A computational survey of band gaps in crystals of space group P-3m1

The following table summarizes calculated band gaps for 11 crystals of space group P-3m1. The calculations employed HSE06@PBE as implemented in GPAW. Structural relaxation preceded the present calculations and was carried out with PBEsol. The mean atomic mass is fixed by the chemical formula and therefore does not depend on the calculations.

```
crystal     mean atomic mass (u)  band gap (eV)
Ca2SiO4                       25          6.023
ZrHf2O6                       60          5.581
NaLi2H3                        7          4.863
Y2SO2                         48          4.198
Rb2LiRhCl6                    49          3.391
Y2SeO2                        58          3.192
CsAu3S2                      131          2.401
LiGaS2                        35          2.305
NaLiS2                        24          2.224
MoTe2O9                       41          1.986
Na2PdC2                       35          1.632
```

No consistent trend connects the band gap with the mean atomic mass in the present data. Separating the 5 crystals that contain oxygen from the rest gives mean band gap values of 4.196 eV and 2.803 eV, respectively. Among the crystals considered, Ca2SiO4 has the largest band gap (6.023 eV), while Na2PdC2 has the smallest (1.632 eV).